**Electron affinity and minimum direct gap for films with (010) faces**

VASP calculations with r2SCAN give the electron affinity and minimum direct gap listed here for 15 films with (010) faces.

```
crystal          crystal structure    film  electron affinity (eV)  minimum direct gap (eV)
NbVO5(010)                      Cm   9.2 Å                    4.94                      2.2
Cd2Pb3Se5(010)                C2/m   6.0 Å                    3.38                      1.6
Na2SeO4(010)                  Fddd  10.4 Å                    3.41                      4.1
AlGaIn2Sb4(010)                 Cm   4.5 Å                    3.72                      1.6
Ga2InSb3(010)                 Imm2  20.2 Å                    4.01                      0.7
TiO2(010)                     Pbcn  11.2 Å                    4.43                      3.0
PbSO3(010)                  P2_1/m  10.6 Å                    2.84                      3.5
GaAlN2(010)                     Cm   4.7 Å                    3.61                      2.0
NbAlO4(010)                   Pbcn   5.6 Å                    3.43                      4.4
V2CdO6(010)                   C2/m   7.2 Å                    4.66                      3.1
AlIn4Sb5(010)                   Cm   4.6 Å                    3.69                      1.6
TiGeO4(010)                   Cmmm  13.0 Å                    6.36                      1.8
NaCdSb(010)                   Pnma   4.7 Å                    3.05                      0.9
Al2BAs3(010)                  Imm2  17.1 Å                    3.98                      1.1
Al4GaAs5(010)                   Cm   6.0 Å                    4.93                      0.9
```

Of all crystals here, TiGeO4(010) has the largest electron affinity and PbSO3(010) the smallest. No clear trend links the electron affinity to the minimum direct gap in these crystals. For Cd2Pb3Se5(010) and Na2SeO4(010) the electron affinity is close, 3.38 eV and 3.41 eV, while the minimum direct gap is clearly apart, 1.6 eV and 4.1 eV.